### Results for films that contain copper: work function and density of states near the Fermi level

The table lists 10 films that contain copper together with their work function and density of states near the Fermi level. All values were calculated with PBEsol in SIESTA 5.4.2. A different method, PBE, was used to relax the structures first.

| crystal | crystal structure | film | work function (eV) | DOS within 0.2 eV of the Fermi level (states/eV per atom) |
|---|---|---|---|---|
| Al3Cu(11-20) | R-3m | 4.3 Å | 4.3 | 0.4 |
| LaCu2Si2(100) | I4/mmm | 8.3 Å | 3.7 | 0.5 |
| Ti3Al2Cu(001) | P2/m | 6.8 Å | 4.2 | 1.4 |
| Zn2Cu5(11-20) | R-3m | 5.3 Å | 4.0 | 0.3 |
| InCuAuSb(11-20) | P3m1 | 6.5 Å | 4.5 | 0.6 |
| Ti2AlCu(110) | Pmmm | 4.7 Å | 4.3 | 1.4 |
| CoNiCu(010) | Imm2 | 7.2 Å | 4.5 | 1.3 |
| TiCu2Mo(100) | Pmn2_1 | 8.8 Å | 4.3 | 0.9 |
| MnCu5(001) | P2/m | 19.0 Å | 4.8 | 0.4 |
| Al3Cu4AgPt2(010) | Cm | 8.4 Å | 4.5 | 0.4 |

The work function does not follow the density of states near the Fermi level in any obvious way. Neither one rises or falls with the other across the table. MnCu5(001) has the largest work function in the table, 4.8 eV. At the other end, LaCu2Si2(100) has the smallest work function, 3.7 eV.